**Table of change in volume per atom and distance to the site's neighbours for point defects in crystals that contain indium**

Below are 15 point defects in crystals that contain indium with their change in volume per atom and distance to the site's neighbours. The values come from MACE-MPA-0 calculations in MACE 0.3.16.

| crystal | crystal structure | defect | change in volume (%) | mean distance to neighbours (Å) |
|---|---|---|---|---|
| InN | wurtzite | 5.56% C | 0.2 | 2.172 |
| In2SbAs | R3m | Se-doped, cell of 28 atoms | -0.8 | 2.781 |
| In2Ag | I4/mcm | Au-doped, cell of 24 atoms | -0.1 | 2.970 |
| Ti2InN | P6_3/mmc | S-doped, cell of 32 atoms | 2.6 | 2.289 |
| Al3InC3 | P-6m2 | 8.33% Sn | 1.9 | 2.192 |
| InAs | zinc blende | 6.25% Mg | -0.5 | 2.633 |
| GaInTe2 | R-3m | 12.5% As | -2.9 | 2.853 |
| AlInSbAs | P3m1 | Ga-doped, cell of 36 atoms | 0.0 | 2.633 |
| TaInO4 | Cmmm | Sn-doped, +2% biaxial strain in the (100) plane, cell of 24 atoms | -0.1 | 2.163 |
| ScAlIn2O6 | R3 | Cd-doped, cell of 40 atoms | 4.1 | 2.265 |
| Al2Ga3InSb6 | P31m | Cd-doped, cell of 36 atoms | 1.1 | 2.837 |
| Sc3InN | Pm-3m | Cd-doped, cell of 35 atoms | -0.1 | 3.157 |
| In2Si2O7 | C2/m | B-doped, cell of 44 atoms | -1.8 | 1.504 |
| In4SbAsP2 | R3m | Ge-doped, cell of 32 atoms | -0.2 | 2.653 |
| InBBiAs | R3m | 14.3% Se | -0.5 | 2.226 |

The change in volume per atom ranges from -2.9 % for GaInTe2 with 12.5% As to 4.1 % for Cd-doped ScAlIn2O6. No consistent trend connects the distance to the site's neighbours with the change in volume per atom in the table.